**Calculated volume per atom, band gap and density for crystals of space group C2/c**

The table lists the volume per atom, band gap and density of 14 crystals of space group C2/c, calculated with r2SCAN in VASP. The mean atomic mass is not a result of the calculations but follows directly from the chemical formula.

| crystal | volume per atom (Å³) | band gap (eV) | density (g/cm³) | mean atomic mass (u) |
|---|---|---|---|---|
| AuPt2 | 16.03 | 0.000 | 20.3 | 195.71 |
| Pb3TeSe2 | 31.27 | 0.780 | 8.0 | 151.19 |
| Sn3TeSe2 | 28.91 | 0.000 | 6.1 | 106.95 |
| Sr2InPd2 | 25.78 | 0.000 | 6.5 | 100.58 |
| Ge3TeSe2 | 23.82 | 0.239 | 5.8 | 83.91 |
| Ca2InPd2 | 23.04 | 0.000 | 5.9 | 81.56 |
| CsGaS2 | 31.50 | 3.764 | 3.5 | 66.69 |
| SiGe2 | 21.81 | 0.693 | 4.4 | 57.78 |
| TaPO5 | 12.67 | 4.140 | 5.5 | 41.70 |
| Ga2Ge2O7 | 12.09 | 3.462 | 5.0 | 36.06 |
| MgZnGe2O6 | 11.03 | 3.095 | 5.0 | 33.09 |
| LiNbO3 | 11.96 | 4.056 | 4.1 | 29.57 |
| Si2GeO6 | 10.86 | 4.493 | 3.8 | 24.98 |
| Li2TiO3 | 8.58 | 2.927 | 3.5 | 18.29 |

Along Ge3TeSe2 5.8 g/cm³, Sn3TeSe2 6.1 g/cm³, Pb3TeSe2 8.0 g/cm³, where one element descends its group in the periodic table, every step raises the density. A higher mean atomic mass generally goes with a higher density in this set.

CsGaS2 and MgZnGe2O6 run counter to this trend. The mean atomic mass is 66.69 u for CsGaS2 and 33.09 u for MgZnGe2O6, whereas the density is 3.5 g/cm³ and 5.0 g/cm³, so that the density of CsGaS2 is lower despite its higher mean atomic mass. That CsGaS2 is less dense than MgZnGe2O6 despite its heavier atoms is explained by the room its atoms occupy: the volume per atom is 31.50 Å³, compared with 11.03 Å³.